**Table of formation energy and net spin moment per atom for crystals that contain palladium**

For 9 crystals that contain palladium, the table gives the formation energy and net spin moment per atom as we calculate them with PBEsol, using GPAW 26.7.0. We take the mean atomic mass from the formula, not from the calculations.

| crystal | mean atomic mass (u) | formation energy (eV/atom) | net moment per atom (μB) |
|---|---|---|---|
| Fe9Pd2Pt (Cmmm) | 75.88 | 0.049 | 2.06 |
| FeCo2Pd (P2/m) | 70.03 | 0.066 | 1.61 |
| Co7Pd (Fmmm) | 64.87 | 0.057 | 1.50 |
| Fe2Co2Ni3Pd (Pmm2) | 64.01 | -0.032 | 1.39 |
| FeNiPdPt (Pmm2) | 104.01 | -0.121 | 1.15 |
| Co4PdPt2Ir (P2/m) | 115.57 | 0.045 | 1.07 |
| FePd3 (Pmmm) | 93.78 | -0.072 | 1.00 |
| MnCoPd6 (P4/mmm) | 94.05 | -0.053 | 0.95 |
| FePd2Ir (Heusler) | 115.23 | 0.304 | 0.85 |

The mean atomic mass tends to fall as the net spin moment per atom rises: where the net spin moment per atom is larger, the mean atomic mass is mostly lower. Fe9Pd2Pt and Fe2Co2Ni3Pd go against this tendency: Fe9Pd2Pt has the larger net spin moment per atom (2.06 μB against 1.39 μB), yet its mean atomic mass is higher, 75.88 u against 64.01 u. Fe9Pd2Pt has the largest net spin moment per atom in the table, 2.06 μB, and FePd2Ir has the smallest net spin moment per atom, 0.85 μB.

Calculations like these cannot tell whether every listed crystal can be made, and some exist only on paper.